### Calculated maximum shift of a host atom and maximum gap near the Fermi level for hydrogen interstitials

Calculations with PBEsol, run in GPAW, gave the maximum shift of a host atom and maximum gap near the Fermi level of 13 hydrogen interstitials, which are listed in the table.

| crystal | crystal structure | defect | max. shift of a host atom (Å) | max. gap near the Fermi level (eV) |
|---|---|---|---|---|
| Si2GeN4 | Cc | H interstitial, cell of 29 atoms | 0.13 | 3.080 |
| SiSnC2 | P3m1 | H interstitial, cell of 33 atoms | 0.20 | 1.016 |
| Al4Bi2O9 | Pbam | H interstitial, cell of 31 atoms | 0.27 | 2.279 |
| Si3Ge3N8 | P3 | H interstitial, cell of 29 atoms | 0.36 | 2.576 |
| GeO2 | P3_221 | H interstitial, cell of 28 atoms | 0.37 | 2.808 |
| SnO2 | P4_2/mnm | H interstitial, cell of 25 atoms | 0.38 | 1.095 |
| AlAs | wurtzite | H interstitial, cell of 37 atoms | 0.46 | 1.563 |
| Si2Ge | Imm2 | H interstitial, cell of 31 atoms | 0.47 | 0.321 |
| SiGe | zinc blende | H interstitial, cell of 33 atoms | 0.51 | 0.401 |
| CdTe | wurtzite | H interstitial, cell of 37 atoms | 0.59 | 0.665 |
| SiC | Amm2 | H interstitial, +3% biaxial strain in the (001) plane, cell of 33 atoms | 0.62 | 0.229 |
| AlP | zinc blende | H interstitial, cell of 55 atoms | 0.66 | 1.401 |
| CdSe | zinc blende | H interstitial, cell of 33 atoms | 0.69 | 0.472 |

The maximum shift of a host atom and the maximum gap near the Fermi level mostly ran in opposite directions: crystals with a larger maximum shift of a host atom generally showed a smaller maximum gap near the Fermi level. Against this tendency, the H interstitial in AlP had a larger maximum shift of a host atom than the H interstitial in Si2Ge (0.66 Å against 0.47 Å) but a maximum gap near the Fermi level that was larger (1.401 eV against 0.321 eV). Averaged over the 3 crystals that contain oxygen, the maximum gap near the Fermi level was 2.061 eV. For the other crystals, the mean was 1.172 eV. The largest maximum gap near the Fermi level in the table was found for the H interstitial in Si2GeN4 (3.080 eV), the smallest maximum gap near the Fermi level for the H interstitial in SiC (0.229 eV).